Degree of spin polarisation near the Fermi level and mean nearest-neighbour distance for a set of crystals of two elements

Calculations with r2SCAN in GPAW were carried out for 10 crystals of two elements, and the resulting degree of spin polarisation near the Fermi level and mean nearest-neighbour distance are collected in the table.

```
crystal	structure	degree of spin polarisation (%)	mean nearest-neighbour distance (Å)
CoNi2	CdI2 type	72.1	2.459
NiAu	R-3m	62.7	2.674
CuF	I4/mmm	60.8	2.158
LuNi5	P6/mmm	54.2	2.456
AlCo	WC type	42.7	2.465
GaFe3	Cu3Au type	42.1	2.585
V3Zn	Cu3Au type	9.9	2.674
MnGa2	P4/mmm	6.6	2.525
Ag4Mo	I4/m	5.1	2.904
HfRu3	Cu3Au type	3.2	2.777
```

The highest degree of spin polarisation near the Fermi level in the table is found for CoNi2 (72.1 %), and the lowest degree of spin polarisation near the Fermi level for HfRu3 (3.2 %). A higher degree of spin polarisation near the Fermi level mostly goes together with a smaller mean nearest-neighbour distance in this table. Exceptions exist, such as NiAu compared with AlCo. The degree of spin polarisation near the Fermi level of NiAu (62.7 %) is higher than that of AlCo (42.7 %), but its mean nearest-neighbour distance (2.674 Å) is larger than 2.465 Å. When only the 3 crystals that contain nickel are considered, the mean degree of spin polarisation near the Fermi level is 63.0 %. The rest average 24.3 %.